**Table of band gaps for crystals that contain titanium**

For 15 crystals that contain titanium, band gaps were computed using mBJ in VASP, and the results are collected below. Relaxation of the structures was done separately, with HSE06, before the runs listed here. No calculation lies behind the mean atomic mass. It is fixed by the composition in the formula.

```
crystal	structure	band gap (eV)	mean atomic mass (u)
TiSnO3	P4mm	1.585	42.9
ZrTiO4	I-4m2	3.192	33.8
Li8TiSnO8	Amm2	5.357	19.4
BaCaTi2O6	Pmm2	3.227	36.9
MgTiO3	R-3	4.666	24.0
Ba3Ti2SnO9	P-3m1	3.390	51.4
Ba3ZrTi2O9	P-3m1	3.071	49.5
Sr2HfTiO6	P4/mmm	2.878	49.8
Ba3HfTi2O9	P-3m1	3.167	55.3
Zr2TiSnO8	C222	4.142	39.8
BaTi2PbO6	Pmm2	2.771	53.6
Mg2HfTiO6	R3	4.887	37.1
Zr3TiO8	I-42m	4.383	37.5
BaSrTi2O6	Pmm2	3.127	41.7
Ba2HfTiO6	P4/mmm	2.777	59.7
```

At 5.357 eV, the band gap of Li8TiSnO8 is the largest in the set, while TiSnO3 sits at the bottom with 1.585 eV. In general, the band gap falls as the mean atomic mass rises, with a few departures. Not every pair fits. Ba3HfTi2O9 has 55.3 u for the mean atomic mass and TiSnO3 has 42.9 u, but the band gap of Ba3HfTi2O9 (3.167 eV) is larger than that of TiSnO3 (1.585 eV). Likewise for Ba3Ti2SnO9 against BaSrTi2O6: the mean atomic mass of Ba3Ti2SnO9 is higher, 51.4 u against 41.7 u, yet its band gap is larger, 3.390 eV against 3.127 eV. With mean atomic masses of 36.9 u and 37.1 u, BaCaTi2O6 and Mg2HfTiO6 are close, but their band gaps of 3.227 eV and 4.887 eV are not.